### Table of single layers that contain selenium with their effective hole mass, effective electron mass and electron affinity

The following table collects calculated effective hole mass, effective electron mass and electron affinity for 7 single layers that contain selenium. We obtain them with r2SCAN in VASP 6.6.1.

```
crystal	hole mass (mₑ)	electron mass (mₑ)	electron affinity (eV)
Zr2PtSe2S4	0.45	0.837	5.0
PdSe2	1.05	0.705	4.0
ZrSn2Se5S	0.34	0.561	5.6
ZrSn2Se6	0.31	0.526	5.6
PtSnSe2S2	0.42	0.475	4.8
ZrHf3Se5S3	0.21	0.371	5.1
HfSe2	0.20	0.369	4.9
```

Of all entries, Zr2PtSe2S4 has the largest effective electron mass, at 0.837 mₑ, and HfSe2 the smallest effective electron mass, at 0.369 mₑ. Crystals with a larger effective electron mass mostly have a larger effective hole mass as well. The tendency does not hold for Zr2PtSe2S4 and PdSe2. Although Zr2PtSe2S4 has a larger effective electron mass (0.837 mₑ against 0.705 mₑ), its effective hole mass is smaller than that of PdSe2 (0.45 mₑ against 1.05 mₑ).